**Density of states near the Fermi level and distance to the site's neighbours of silver-doped crystals**

Listed are 14 silver-doped crystals with their density of states near the Fermi level and distance to the site's neighbours, as calculated with PBEsol in the unnamed code.

```
crystal,crystal structure,defect,DOS within 0.4 eV of the Fermi level (states/eV per atom),mean distance to neighbours (Å)
Fe2CoNi2,I4/mmm,"Ag-doped, cell of 25 atoms",1.12,2.563
Ta3Au,Pm-3n,"Ag-doped, cell of 32 atoms",1.11,2.891
LaAu,Cmcm,"Ag-doped, −0.5% biaxial strain in the (001) plane, cell of 24 atoms",0.84,3.151
VIr3,I4/mmm,"Ag-doped, cell of 32 atoms",0.77,2.745
LiCdPt6,P4/mmm,"Ag-doped, cell of 32 atoms",0.70,2.790
Mo,bcc,"Ag-doped, cell of 32 atoms",0.67,2.777
TaPd3,I4/mmm,"Ag-doped, cell of 36 atoms",0.40,2.785
SrCu2O3,Cmmm,"Ag-doped, cell of 36 atoms",0.31,2.084
Ni3PtSi4,Pm,"Ag-doped, cell of 32 atoms",0.30,2.582
CoSi2,fluorite,"Ag-doped, cell of 24 atoms",0.28,2.499
Ni2PtIrSi4,Pm,"Ag-doped, cell of 32 atoms",0.28,2.660
Sr2Cu3O5,Cmmm,"Ag-doped, cell of 40 atoms",0.27,2.113
NiSi2,fluorite,"Ag-doped, cell of 24 atoms",0.25,2.472
SrCuO2,P4/mmm,"Ag-doped, cell of 32 atoms",0.20,2.073
```

The distance to the site's neighbours ranges from 2.073 Å for Ag-doped SrCuO2 to 3.151 Å for Ag-doped LaAu. Where the distance to the site's neighbours is larger, the density of states near the Fermi level is mostly higher as well.

The trend does not hold for Ag-doped TaPd3 and Ag-doped Fe2CoNi2. With 2.785 Å against 2.563 Å, the distance to the site's neighbours of Ag-doped TaPd3 is larger, while its density of states near the Fermi level, 0.40 states/eV per atom against 1.12 states/eV per atom, is lower. Ag-doped Fe2CoNi2 and Ag-doped Ni3PtSi4 have nearly the same distance to the site's neighbours (2.563 Å and 2.582 Å) but clearly different density of states near the Fermi level (1.12 states/eV per atom and 0.30 states/eV per atom).